Calculated maximum zone-centre phonon frequency without LO shift and static permittivity for crystals that contain chlorine

For 13 crystals that contain chlorine, the maximum zone-centre phonon frequency without LO shift and static permittivity were calculated with PBEsol in VASP 6.6.1 and are given in the table.

```
crystal,structure,"max. phonon at Γ, no LO shift (cm⁻¹)",static relative permittivity
AgCl,CsCl type,76.5,27
CsRbCl2,P-3m1,144.7,6
CsAgCl2,Cmcm,222.4,10
Cs2AgPCl6,Fm-3m,259.0,18
NaLiBrCl,R3m,306.4,9
MgCl2,rutile,316.0,8
Cs2NaAlCl6,Fm-3m,336.9,7
LiNbCl6,R-3,362.1,16
Cs2BrClO6,Cm,914.4,6
CsClO3,P2_1/m,928.4,5
KClO3,P2_1/m,935.9,5
CsClO3,Pnma,948.6,5
KClO3,Pnma,958.7,5
```

A tendency is seen for the static permittivity to be lower in crystals whose maximum zone-centre phonon frequency without LO shift is higher. This does not hold for LiNbCl6 and CsRbCl2. The maximum zone-centre phonon frequency without LO shift of LiNbCl6 is higher, 362.1 cm⁻¹ against 144.7 cm⁻¹, while its static permittivity is higher, 16 against 6. The 5 crystals that contain oxygen have a mean maximum zone-centre phonon frequency without LO shift of 937.2 cm⁻¹, the others one of 253.0 cm⁻¹. KClO3 (Pnma) has the highest maximum zone-centre phonon frequency without LO shift of the table, 958.7 cm⁻¹, and AgCl the lowest, 76.5 cm⁻¹.